**Computed density, formation energy, band gap and mean nearest-neighbour distance of crystals of space group Pmm2 that contain selenium**

The table holds calculated density, formation energy, band gap and mean nearest-neighbour distance. It covers 9 crystals of space group Pmm2 that contain selenium. The method is r2SCAN, and the program is VASP.

| crystal | density (g/cm³) | formation energy (eV/atom) | band gap (eV) | mean nearest-neighbour distance (Å) |
|---|---|---|---|---|
| Hg8Te7Se | 7.681 | −0.20 | 0.00 | 2.81 |
| Ga2In2Te3Se | 6.462 | −0.32 | 0.00 | 2.92 |
| Cd8Te7Se | 5.644 | −0.58 | 1.02 | 2.79 |
| Zn8Te7Se | 5.588 | −0.59 | 1.53 | 2.60 |
| Cd2Sn2TeSe2S | 6.267 | −0.45 | 0.00 | 2.87 |
| TlCuSeS | 6.564 | −0.30 | 0.00 | 2.41 |
| Ta3NbSe10 | 6.450 | −0.49 | 0.00 | 2.47 |
| Zn4TeSe2S | 5.176 | −0.78 | 1.50 | 2.42 |
| CdPbTeSe | 5.837 | −0.47 | 0.74 | 2.80 |

The densities mostly follow the formation energies. A crystal with a higher formation energy usually has a higher density. Compare Cd2Sn2TeSe2S with Ta3NbSe10. The formation energy of Cd2Sn2TeSe2S, −0.45 eV/atom, is higher than the −0.49 eV/atom of Ta3NbSe10. The density of Cd2Sn2TeSe2S, 6.267 g/cm³, is lower than the 6.450 g/cm³ of Ta3NbSe10. This goes against the tendency.